Crystals that contain zinc, calculated minimum optical phonon frequency, volume per atom and bulk modulus

Below are minimum optical phonon frequency, volume per atom and bulk modulus for 10 crystals that contain zinc. These are calculated values, obtained with Stillinger-Weber in LAMMPS. Mean atomic masses are given from the formula and are not calculation results.

```
crystal	structure	mean atomic mass (u)	min. optical phonon at Γ (cm⁻¹)	volume per atom (Å³)	bulk modulus (GPa)
Zn2HgS3	I-4m2	71.25	67.69	21.462	77
Zn3Te2Se	Imm2	88.39	76.57	26.443	69
Zn2Cd2TeSe3	Pm	90.01	70.63	26.597	60
Zn2Cd2TeSe3	Cm	90.01	65.75	26.534	60
Zn4CdTe4S	Imm2	91.64	52.35	27.540	58
Zn2CdHgSe4	P3m1	94.96	41.20	25.180	60
Zn2Hg3Se2S3	Cm	98.67	51.37	23.999	66
Zn7HgTe7Se	Pm	101.90	36.92	28.213	57
ZnCdHgSe3	Imm2	102.55	60.18	26.080	57
Zn2HgTe3	I-4m2	119.02	51.46	30.064	48
```

Zn2HgTe3 and Zn2HgS3 mark the two ends of the volume per atom range. The value is 30.064 Å³ for Zn2HgTe3 and 21.462 Å³ for Zn2HgS3. Where the bulk modulus is higher, the volume per atom is mostly smaller.

The tendency does not hold for Zn2Cd2TeSe3 (Pm) and ZnCdHgSe3. Here Zn2Cd2TeSe3 (Pm) has the higher bulk modulus, 60 GPa against 57 GPa, but a larger volume per atom, 26.597 Å³ against 26.080 Å³. Averaged over the 6 crystals that contain tellurium, the volume per atom is 27.565 Å³. Over the remaining crystals it is 24.180 Å³.